### Films with (001) faces: calculated surface energy, electron affinity, band gap and ionisation energy

The table below lists the surface energy, electron affinity, band gap and ionisation energy of 13 films with (001) faces. All values were calculated with PBEsol in Quantum ESPRESSO 7.5.

```
crystal        crystal structure    film  surface energy (J/m²)  electron affinity (eV)  band gap (eV)  ionisation energy (eV)
BaCl2(001)                  Pnma  14.0 Å                    0.3                    1.52            5.1                     6.6
Ca3AsN(001)                 Pnma  10.0 Å                    0.9                    1.61            0.5                     2.1
KClO4(001)                  Pnma   3.6 Å                    0.1                    1.67            5.6                     7.3
Ba2ZnO3(001)                C2/c   6.2 Å                    0.8                    1.89            2.2                     4.1
BaWO4(001)                I4_1/a   6.3 Å                    0.4                    2.11            4.7                     6.8
BaS2(001)                   Cmcm  12.0 Å                    0.4                    3.04            0.8                     3.8
CsReO4(001)             I4_1/amd  14.7 Å                    0.1                    3.22            4.2                     7.4
CsReN2F2(001)               C2/c  12.2 Å                    0.1                    3.52            1.6                     5.1
PbSe(001)              rock salt  18.5 Å                    0.2                    3.79            0.7                     4.5
MgGeO3(001)                 C2/c   5.1 Å                    1.2                    3.83            2.9                     6.7
GaN(001)               rock salt  12.7 Å                    1.1                    4.57            0.2                     4.7
LiInO2(001)             I4_1/amd   4.6 Å                    0.9                    4.65            0.7                     5.4
MgTa2O6(001)            P4_2/mnm  18.4 Å                    2.2                    4.74            2.7                     7.5
```

The highest ionisation energy in the table belongs to MgTa2O6(001), with 7.5 eV, and the lowest ionisation energy to Ca3AsN(001), with 2.1 eV. In most cases, a larger band gap goes together with a higher ionisation energy. A comparison of BaCl2(001) with MgTa2O6(001) runs against this tendency: BaCl2(001) has a larger band gap (5.1 eV against 2.7 eV), and yet its ionisation energy, 6.6 eV, is lower than the 7.5 eV of MgTa2O6(001). Ba2ZnO3(001) and LiInO2(001) are likewise an exception, since Ba2ZnO3(001) has the larger band gap, 2.2 eV compared with 0.7 eV, but an ionisation energy that is lower: 4.1 eV compared with 5.4 eV. The 3 crystals that contain nitrogen have a mean ionisation energy of 4.0 eV, compared with 6.0 eV for the remaining crystals.